Calculated minimum optical phonon frequency, elastic constant C13 and elastic constant C12 for crystals that contain nickel

We calculated the minimum optical phonon frequency, elastic constant C13 and elastic constant C12 of 13 crystals that contain nickel. The method was PET-OMat-S. The program was UPET. The results are collected in the table below.

```json
[
  {"crystal": "NiRu7 (P4/mmm)", "min. optical phonon at Γ (cm⁻¹)": -215.9, "C13 (GPa)": 227.50, "C12 (GPa)": 94},
  {"crystal": "CoNiMo2Si2 (R-3m)", "min. optical phonon at Γ (cm⁻¹)": 124.5, "C13 (GPa)": 160.76, "C12 (GPa)": 177},
  {"crystal": "Ni2Pd2SiGe (P4mm)", "min. optical phonon at Γ (cm⁻¹)": 108.0, "C13 (GPa)": 127.74, "C12 (GPa)": 160},
  {"crystal": "InNi9Sn2 (P-6m2)", "min. optical phonon at Γ (cm⁻¹)": 41.0, "C13 (GPa)": 127.62, "C12 (GPa)": 110},
  {"crystal": "Co2NiIrSi8 (R3m)", "min. optical phonon at Γ (cm⁻¹)": 62.9, "C13 (GPa)": 119.48, "C12 (GPa)": 105},
  {"crystal": "Al2Ni5Pt (R-3m)", "min. optical phonon at Γ (cm⁻¹)": 78.0, "C13 (GPa)": 118.57, "C12 (GPa)": 149},
  {"crystal": "Co6Ni5Rh (P3m1)", "min. optical phonon at Γ (cm⁻¹)": 36.8, "C13 (GPa)": 109.62, "C12 (GPa)": 136},
  {"crystal": "Ti2NiSi (I-4m2)", "min. optical phonon at Γ (cm⁻¹)": 69.8, "C13 (GPa)": 91.72, "C12 (GPa)": 282},
  {"crystal": "Co8NiRu (P3m1)", "min. optical phonon at Γ (cm⁻¹)": 46.2, "C13 (GPa)": 91.24, "C12 (GPa)": 128},
  {"crystal": "Co3NiSn4 (R3)", "min. optical phonon at Γ (cm⁻¹)": 97.3, "C13 (GPa)": 86.62, "C12 (GPa)": 83},
  {"crystal": "LaNi2SiSn (I4mm)", "min. optical phonon at Γ (cm⁻¹)": 26.9, "C13 (GPa)": 83.99, "C12 (GPa)": 66},
  {"crystal": "Ba2VNiO6 (P4/mmm)", "min. optical phonon at Γ (cm⁻¹)": -390.5, "C13 (GPa)": 69.34, "C12 (GPa)": 82},
  {"crystal": "Ba3NiP2O (P4/mmm)", "min. optical phonon at Γ (cm⁻¹)": -113.1, "C13 (GPa)": 16.92, "C12 (GPa)": 22}
]
```

There is a tendency in the table. Crystals with a higher elastic constant C12 generally show a higher minimum optical phonon frequency. It holds for most crystals, but not necessarily for all. Here is one exception. The elastic constant C12 of Co6Ni5Rh is 136 GPa, and that of Co3NiSn4 is 83 GPa. So Co6Ni5Rh has the higher elastic constant C12. But the minimum optical phonon frequency of Co6Ni5Rh is lower: 36.8 cm⁻¹, compared with 97.3 cm⁻¹ for Co3NiSn4. The minimum optical phonon frequency is highest for CoNiMo2Si2. Its value is 124.5 cm⁻¹. The minimum optical phonon frequency is lowest for Ba2VNiO6. Its value is −390.5 cm⁻¹. Take the 5 crystals that contain silicon. Their minimum optical phonon frequency averages 78.4 cm⁻¹. The other crystals average −52.5 cm⁻¹. A similar elastic constant C12 does not mean a similar minimum optical phonon frequency. Co3NiSn4 has 83 GPa and Ba2VNiO6 has 82 GPa. Yet their minimum optical phonon frequency values are 97.3 cm⁻¹ and −390.5 cm⁻¹. A phonon frequency can come out imaginary. In this table such a frequency is shown with a minus sign. So a negative entry means that this form of the structure is not stable.